Here are 10 crystals that contain lutetium with their minimum optical phonon frequency and bulk modulus. The values come from SevenNet-l3i5 calculations run in SevenNet.

<table>
<tr><th>crystal</th><th>min. optical phonon at Γ (cm⁻¹)</th><th>bulk modulus (GPa)</th></tr>
<tr><td>Li2Lu (cubic Laves)</td><td>80</td><td>30</td></tr>
<tr><td>Lu2Sn2O7 (C2/m)</td><td>-58</td><td>113</td></tr>
<tr><td>LuTaO4 (Pnc2)</td><td>94</td><td>130</td></tr>
<tr><td>LaLu2YO6 (Pm)</td><td>72</td><td>134</td></tr>
<tr><td>LuYNi4Si4 (C2/m)</td><td>96</td><td>139</td></tr>
<tr><td>LuYO3 (P3m1)</td><td>112</td><td>145</td></tr>
<tr><td>LaLuAl2O6 (P-3m1)</td><td>84</td><td>162</td></tr>
<tr><td>LuSc2AlO6 (R3)</td><td>150</td><td>168</td></tr>
<tr><td>LuAl2GaO6 (R3)</td><td>144</td><td>184</td></tr>
<tr><td>LuTa2AlO8 (P2)</td><td>94</td><td>184</td></tr>
</table>

For the 4 crystals that contain aluminium, the mean bulk modulus is 174 GPa. For all the others it is 115 GPa. There is a general tendency for the minimum optical phonon frequency to be higher where the bulk modulus is higher, with some exceptions. One exception is LuTa2AlO8 compared with LuYO3: the bulk modulus of LuTa2AlO8 is higher (184 GPa against 145 GPa), but its minimum optical phonon frequency is lower, at 94 cm⁻¹ against 112 cm⁻¹. LaLuAl2O6 also goes against the trend when compared with LuYNi4Si4. Its bulk modulus is higher at 162 GPa against 139 GPa, while its minimum optical phonon frequency is lower at 84 cm⁻¹ against 96 cm⁻¹. One thing to keep in mind with these phonon frequencies: the negative ones stand for imaginary frequencies, which point to the structure being unstable in this form.